# Calculated density of states near the Fermi level and Fermi velocity for crystals of space group F-43m

This entry gives density of states near the Fermi level and Fermi velocity for 11 crystals of space group F-43m. The values come from LDA calculations in GPAW. Relaxation of the structures was done earlier, with PBEsol. Mean atomic mass does not depend on the calculations. The formula fixes it.

<table>
<tr><th>crystal</th><th>DOS within 0.2 eV of the Fermi level (states/eV per atom)</th><th>mean Fermi velocity (×10⁵ m/s)</th><th>mean atomic mass (u)</th></tr>
<tr><td>Li2TlCd</td><td>0.251</td><td>11.06</td><td>82.67</td></tr>
<tr><td>CaLiIn2</td><td>0.556</td><td>5.79</td><td>69.16</td></tr>
<tr><td>TiTaW2</td><td>1.089</td><td>5.46</td><td>149.12</td></tr>
<tr><td>LiIn2Ag</td><td>0.273</td><td>11.01</td><td>86.11</td></tr>
<tr><td>BeFeNiSi</td><td>0.492</td><td>3.02</td><td>37.91</td></tr>
<tr><td>CaLiGa2</td><td>0.486</td><td>5.67</td><td>46.62</td></tr>
<tr><td>TaW2Mo</td><td>0.428</td><td>7.66</td><td>161.15</td></tr>
<tr><td>CaLiTl2</td><td>0.575</td><td>5.95</td><td>113.94</td></tr>
<tr><td>Li2AgPb</td><td>0.266</td><td>10.12</td><td>82.24</td></tr>
<tr><td>CaLiSn2</td><td>0.458</td><td>5.61</td><td>71.11</td></tr>
<tr><td>Li2GaPd</td><td>0.359</td><td>8.56</td><td>47.51</td></tr>
</table>

For Fermi velocity, the top value is 11.06 ×10⁵ m/s, for Li2TlCd. The bottom value is 3.02 ×10⁵ m/s, for BeFeNiSi. Fermi velocity and density of states near the Fermi level tend to move in opposite directions. Where the Fermi velocity is higher, the density of states near the Fermi level is mostly lower. CaLiTl2 goes against this: its Fermi velocity is higher than that of CaLiSn2 (5.95 ×10⁵ m/s against 5.61 ×10⁵ m/s), yet its density of states near the Fermi level is higher (0.575 states/eV per atom against 0.458 states/eV per atom). Down one group: CaLiGa2 5.67 ×10⁵ m/s, CaLiIn2 5.79 ×10⁵ m/s, CaLiTl2 5.95 ×10⁵ m/s. The Fermi velocity rises at each step. The mean Fermi velocity is 7.97 ×10⁵ m/s over the 8 crystals that contain lithium. Over the others it is 5.38 ×10⁵ m/s.